The table covers 16 crystals that contain zirconium. Their density of states near the Fermi level, mean nearest-neighbour distance and density were not measured but calculated, using PBEsol as implemented in the unnamed code. The mean atomic mass was worked out from the formula and was not part of the computed results. These calculations did not show whether all of these crystals can be made, and some of them exist only on paper.

| crystal | DOS within 0.2 eV of the Fermi level (states/eV per atom) | mean atomic mass (u) | mean nearest-neighbour distance (Å) | density (g/cm³) |
|---|---|---|---|---|
| Zr3Hf (Cu3Au type) | 1.40 | 113.04 | 3.148 | 8.506 |
| ZrHf (Cm) | 0.91 | 134.86 | 3.103 | 10.157 |
| Zr3Sn (I4/mmm) | 1.04 | 98.10 | 3.042 | 7.489 |
| Zr3Ag (I4/mmm) | 1.12 | 95.39 | 3.015 | 7.732 |
| ZrHfMo4 (F-43m) | 0.54 | 108.92 | 2.809 | 10.234 |
| ZrCl2 (fluorite) | 1.67 | 54.04 | 2.691 | 4.484 |
| Zr2V2SiGe (P4mm) | 0.48 | 64.17 | 2.603 | 6.585 |
| ZrHfSiGe (Pm) | 0.27 | 92.61 | 2.600 | 8.809 |
| ZrTiSi4 (F222) | 0.35 | 41.91 | 2.587 | 4.616 |
| ZrInCdNi2 (Cmmm) | 0.60 | 87.17 | 2.572 | 8.715 |
| ZrPdSi2 (Pmc2_1) | 0.37 | 63.45 | 2.498 | 6.609 |
| Zr4O (Pm-3m) | 0.75 | 76.18 | 2.434 | 6.958 |
| ZrC (rock salt) | 0.15 | 51.62 | 2.334 | 6.739 |
| Zr2NbCN2 (P-3m1) | 0.31 | 52.56 | 2.254 | 7.505 |
| Zr2HfTi2N5 (R3m) | 0.36 | 52.67 | 2.192 | 8.144 |
| ZrTi3CrN5 (I4mm) | 0.37 | 35.69 | 2.056 | 6.069 |

In most pairs of crystals, the one with the higher mean atomic mass also had the higher density. Not every pair followed it. Zr2V2SiGe had a higher mean atomic mass than Zr2NbCN2 (64.17 u against 52.56 u), but a density of 6.585 g/cm³, which was lower than the 7.505 g/cm³ of Zr2NbCN2. Although the atoms of Zr2V2SiGe are heavier than those of Zr2NbCN2, Zr2V2SiGe has the lower density. This is because its volume per atom, 16.182 Å³, exceeds that of Zr2NbCN2, 11.630 Å³, by enough to outweigh the greater mass. Likewise, Zr4O had a higher mean atomic mass than Zr2HfTi2N5, 76.18 u compared with 52.67 u. Its density, at 6.958 g/cm³, was nevertheless lower than the 8.144 g/cm³ recorded for Zr2HfTi2N5. Since density is the mean atomic mass divided by the volume per atom, Zr4O can be less dense than Zr2HfTi2N5 despite its heavier atoms. Its atoms take up more room: 18.179 Å³ against 10.740 Å³. Averaged over the 5 crystals that contain hafnium, the density was 9.170 g/cm³. For the remaining crystals the mean was 6.682 g/cm³.